The following table gives the density and volume per atom of 11 crystals that contain silver, as calculated with PBEsol in Quantum ESPRESSO 7.5. Unlike the other columns, the mean atomic mass was derived from the formula of each crystal rather than calculated.

```
crystal             density (g/cm³)  mean atomic mass (u)  volume per atom (Å³)
AgAu3Hg4Te4I4 (Pm)              8.0                 157.4                 32.49
AlAgSe2 (R-3m)                  5.4                  73.2                 22.66
NaAgSe (P4/nmm)                 5.5                  69.9                 21.19
Mg5Ag (R32)                     3.1                  38.2                 20.40
MgCdAg2 (P4/mmm)                8.2                  88.1                 17.83
MgAg2Au (Heusler)              10.7                 109.3                 17.01
AgSi3 (P-6m2)                   5.3                  48.0                 15.10
TaAlNiAg (F-43m)               10.5                  93.6                 14.79
Ga2Cd4AgAuO8 (C2)               7.2                  63.9                 14.79
Y2AgO4 (I4/mmm)                 6.4                  50.0                 13.05
AgNbO3 (P4/mbm)                 6.9                  49.8                 11.92
```

A tendency was apparent for the density to be higher in crystals whose mean atomic mass was higher. A comparison of AlAgSe2 and AgNbO3 gave a contrary result: AlAgSe2 had a higher mean atomic mass (73.2 u, against 49.8 u for AgNbO3), but its density was lower (5.4 g/cm³, against 6.9 g/cm³). The density difference between AlAgSe2 and AgNbO3 arose from the space per atom: the atoms of AlAgSe2 occupied 22.66 Å³ and those of AgNbO3 11.92 Å³, which more than offset the greater mean atomic mass of AlAgSe2. AgAu3Hg4Te4I4 and TaAlNiAg also departed from the tendency: the mean atomic mass of AgAu3Hg4Te4I4 was higher (157.4 u compared with 93.6 u), but its density (8.0 g/cm³) was lower than the density of TaAlNiAg (10.5 g/cm³). The heavier atoms of AgAu3Hg4Te4I4 were outweighed by the space they occupied, 32.49 Å³ per atom against 14.79 Å³ for TaAlNiAg, and this made AgAu3Hg4Te4I4 the less dense crystal. Of the crystals in the table, MgAg2Au had the highest density, at 10.7 g/cm³, and Mg5Ag the lowest, at 3.1 g/cm³.